## Computed shear modulus and elastic constant C13 for crystals that contain zinc

All values below are calculated results, not measurements: shear modulus and elastic constant C13 of 10 crystals that contain zinc, obtained with SevenNet-0 using SevenNet 0.13.0.

| crystal | structure | shear modulus (GPa) | C13 (GPa) |
|---|---|---|---|
| ZnTe | wurtzite | 15 | 28 |
| Zn6Hg2SeS7 | P3m1 | 23 | 39 |
| Zn4HgS5 | R3m | 25 | 40 |
| Zn3Al | P6_3/mmc | 12 | 53 |
| MgZnCd2O4 | P3m1 | 25 | 82 |
| MgZn4CdO6 | P3m1 | 33 | 82 |
| ZnSiN2 | R3m | 77 | 105 |
| MgZnO2 | P-4m2 | 42 | 107 |
| HfZn2SnO6 | R3 | 69 | 119 |
| YZnGaO4 | R3m | 51 | 121 |

Shear modulus ranges from 12 GPa for Zn3Al to 77 GPa for ZnSiN2. Sorting by shear modulus roughly sorts by elastic constant C13 as well, with a higher shear modulus usually meaning a higher elastic constant C13. The tendency breaks for Zn6Hg2SeS7 and Zn3Al. Although the shear modulus of Zn6Hg2SeS7 (23 GPa) is higher than that of Zn3Al (12 GPa), the elastic constant C13 of Zn6Hg2SeS7 (39 GPa) is lower than that of Zn3Al (53 GPa).